Listed are 13 crystals that contain lead together with their volumes per atom. The values were calculated in VASP 6.6.1 with optB86b-vdW. The column giving the mean atomic mass follows from the formula and therefore carries no computational uncertainty.

```
crystal	structure	volume per atom (Å³)	mean atomic mass (u)
HfPbSO2	P4/mmm	17.289	90
Pb4TeSeS2	Pm	29.690	137
Ti3Co3Si2Pb	P-62m	14.304	65
TiPbSO2	Amm2	15.780	64
GePb2C	R3m	25.872	125
SiPb	NiAs type	25.110	118
MgPbS2	P3m1	28.033	74
Ge7Pb	P3m1	26.022	89
GePb	zinc blende	32.971	140
Ge2SnPb2C	P3m1	25.381	115
ZnPbTe2	P3m1	36.322	132
GeSnPb3C3	P3m1	21.616	106
GePbAs2	I-42d	26.085	107
```

For most pairs of crystals in the table, the one with the higher mean atomic mass also has the larger volume per atom. One departure from this pattern concerns SiPb and MgPbS2. The mean atomic mass of SiPb is higher (118 u against 74 u), while its volume per atom is smaller (25.110 Å³ against 28.033 Å³). With 36.322 Å³, ZnPbTe2 shows the largest volume per atom of the set, while Ti3Co3Si2Pb, with 14.304 Å³, shows the smallest.

Calculations of this kind do not establish whether all of these crystals can be made, and some of them exist only on paper.